# Calculated lattice parameter a, density of states near the Fermi level and density for crystals of the NiAs type

The lattice parameter a, density of states near the Fermi level and density of 18 crystals of the NiAs type follow. They were calculated with VASP, using PBE. The mean atomic mass is not a calculated result. It follows from the formula.

```
crystal   a (Å)  DOS within 0.2 eV of the Fermi level (states/eV per atom)  density (g/cm³)  mean atomic mass (u)
WC       2.9198                                                       0.29           15.300                  97.9
VSe      3.7548                                                       0.74            6.077                  65.0
HfC      3.2628                                                       0.23           11.918                  95.3
NiSe     3.7021                                                       0.66            7.379                  68.8
RuGe     3.4593                                                       0.62            9.176                  86.8
ZrAs     3.8199                                                       0.61            6.555                  83.1
BP       3.0646                                                       0.27            3.362                  20.9
MoP      3.2310                                                       0.44            7.241                  63.5
VS       3.1726                                                       0.79            5.168                  41.5
IrSn     4.0355                                                       0.41           12.945                 155.5
MoSb     4.3616                                                       0.66            8.371                 108.9
PdSi     3.6315                                                       0.47            7.029                  67.3
CdSb     4.5978                                                       0.50            6.957                 117.1
RuSi     3.3316                                                       0.54            7.476                  64.6
PtGe     3.8781                                                       0.46           12.600                 133.9
FeN      2.7338                                                       0.55            7.175                  34.9
NiGe     3.6500                                                       0.51            7.658                  65.7
MoAs     3.3454                                                       0.53            8.663                  85.4
```

The lattice parameter a ranges from 2.7338 Å for FeN to 4.5978 Å for CdSb. As a rule, the lattice parameter a is larger where the mean atomic mass is higher. The rule is not strict. Compare WC and VSe. The mean atomic mass of WC is higher: 97.9 u against 65.0 u. But its lattice parameter a is smaller: 2.9198 Å against 3.7548 Å. One element moves down its group in the series MoP 3.2310 Å, MoAs 3.3454 Å, MoSb 4.3616 Å. The lattice parameter a increases at every step.